## A table of elastic constant C12 and Poisson's ratio for crystals of space group I4/mcm

Below you will find 9 crystals of space group I4/mcm, together with their elastic constant C12 and Poisson's ratio. These numbers were calculated using VASP and PBEsol.

<table>
<tr><th>crystal</th><th>C12 (GPa)</th><th>Poisson's ratio</th></tr>
<tr><td>Cs3MgCl5</td><td>8</td><td>0.2595</td></tr>
<tr><td>CsInSe2</td><td>10</td><td>0.2693</td></tr>
<tr><td>KHBr2</td><td>14</td><td>0.2694</td></tr>
<tr><td>KHCl2</td><td>15</td><td>0.2687</td></tr>
<tr><td>InAgI2</td><td>18</td><td>0.3335</td></tr>
<tr><td>KBrF4</td><td>18</td><td>0.3242</td></tr>
<tr><td>AlTlSe2</td><td>20</td><td>0.2862</td></tr>
<tr><td>Al5Cu</td><td>53</td><td>0.3078</td></tr>
<tr><td>CuIr2</td><td>258</td><td>0.4109</td></tr>
</table>

Of the crystals in the table, CuIr2 has the highest Poisson's ratio, at 0.4109, and Cs3MgCl5 has the lowest, at 0.2595. As a rule, crystals with a higher Poisson's ratio also have a higher elastic constant C12, though there are exceptions. Not every pair follows this. The elastic constant C12 of InAgI2 (18 GPa) is lower than that of Al5Cu (53 GPa), even though InAgI2 has a higher Poisson's ratio, 0.3335 against 0.3078.